For 8 crystals that contain manganese I calculated the net spin moment per atom and density of states at the Fermi level with PBE, running the calculations in FLEUR MaX-R8.1. The table lists the results. The mean atomic mass follows from the chemical formula alone, so it is not a computed result.

| crystal | structure | mean atomic mass (u) | net moment per atom (μB) | DOS at the Fermi level (states/eV per atom) |
|---|---|---|---|---|
| Mn4Bi3As | P-6m2 | 115.20 | 1.718 | 0.463 |
| Mn4Sb3As | P-6m2 | 82.49 | 1.566 | 0.625 |
| Mn5Al2Ga3 | C2/m | 53.78 | 1.219 | 0.493 |
| MnNiPdPt | Pmmm | 103.78 | 1.214 | 0.798 |
| MnWSb2 | P-3m1 | 120.57 | 0.787 | 1.368 |
| MnW | R-3m | 119.39 | 0.751 | 1.120 |
| MnW | Cmmm | 119.39 | 0.657 | 0.823 |
| MnS | NiAs type | 43.50 | 0.000 | 0.021 |

On the whole, a higher density of states at the Fermi level goes with a higher mean atomic mass in this table. This does not hold for Mn4Sb3As and Mn4Bi3As: Mn4Sb3As has the higher density of states at the Fermi level of the two, 0.625 states/eV per atom against 0.463 states/eV per atom, and still the lower mean atomic mass, 82.49 u against 115.20 u. I split the table into the 3 crystals that contain tungsten and the others. The mean density of states at the Fermi level is 1.104 states/eV per atom for the first group and 0.480 states/eV per atom for the second.